**Crystals of three elements: cohesive energies**

For 8 crystals of three elements, the table gives the cohesive energies as calculated with PBEsol. The calculations were run in VASP. I should mention that the geometries were relaxed with r2SCAN before these calculations were done. The mean atomic mass column does not come from the calculations but from the chemical formula.

```
crystal  structure  mean atomic mass (u)  cohesive energy (eV/atom)
MgCN2         R-3m                 16.08                        5.9
LiAlO2        R-3m                 16.48                        5.9
CaMgC4        Cmmm                 18.74                        5.8
AlBiO3         R3c                 56.79                        5.5
LiGaO2         R3m                 27.17                        4.7
MgSb2O6       C2/m                 40.42                        4.7
TeSeO6         R-3                 37.82                        3.8
LiAlTe2       P3m1                 72.28                        3.4
```

There is a general tendency for the mean atomic mass to fall as the cohesive energy rises, though not in every case. AlBiO3 and TeSeO6 go against this. The cohesive energy of AlBiO3 is higher (5.5 eV/atom against 3.8 eV/atom), but its mean atomic mass is higher than that of TeSeO6 (56.79 u against 37.82 u).